Young's modulus, elastic constant C44 and mean nearest-neighbour distance of crystals that contain nickel

The Young's modulus, elastic constant C44 and mean nearest-neighbour distance given here for 13 crystals that contain nickel were obtained by calculation, with PET-OMat-S as the method and UPET as the code. The mean atomic mass is not a calculated result. It follows directly from the chemical formula.

| crystal | mean atomic mass (u) | Young's modulus (GPa) | C44 (GPa) | mean nearest-neighbour distance (Å) |
|---|---|---|---|---|
| NiH (rock salt) | 29.85 | 161.8 | 66.73 | 1.86 |
| Al2NiO4 (spinel) | 25.24 | 200.0 | 107.16 | 1.94 |
| Mn3Co3Ni2N2 (P-4m2) | 48.70 | 190.7 | 63.92 | 2.01 |
| NiS (P4_2/mmc) | 45.38 | 64.6 | 11.27 | 2.20 |
| CrFeNi2P2 (P-62m) | 47.86 | 199.8 | 94.09 | 2.25 |
| CoNi3SiGe (P3m1) | 55.95 | 153.3 | 51.67 | 2.34 |
| NiPdSiGe (P4mm) | 66.46 | 118.4 | 65.97 | 2.40 |
| Al2Ni (antifluorite) | 37.55 | 99.9 | 38.02 | 2.46 |
| Mn4Co3Ni (P4/mmm) | 56.91 | 212.9 | 106.77 | 2.48 |
| MnFeCo2Ni2Pt2 (P4/mmm) | 92.02 | 224.4 | 125.13 | 2.52 |
| Ni4PdPt2 (R3m) | 104.48 | 207.3 | 62.71 | 2.55 |
| Fe4Ni2PdPt (P4/mmm) | 80.28 | 218.6 | 112.28 | 2.60 |
| Cd3Ni (Cu3Au type) | 98.98 | 44.1 | 37.47 | 2.95 |

Of the crystals in the table, MnFeCo2Ni2Pt2 has the highest elastic constant C44, at 125.13 GPa, and NiS the lowest elastic constant C44, at 11.27 GPa. As a broad tendency, the crystals with a higher elastic constant C44 are also the ones with a higher Young's modulus, though not in every case. One exception is NiH compared with Ni4PdPt2. Although the elastic constant C44 of NiH is higher, at 66.73 GPa against 62.71 GPa, its Young's modulus of 161.8 GPa is lower than the 207.3 GPa of Ni4PdPt2.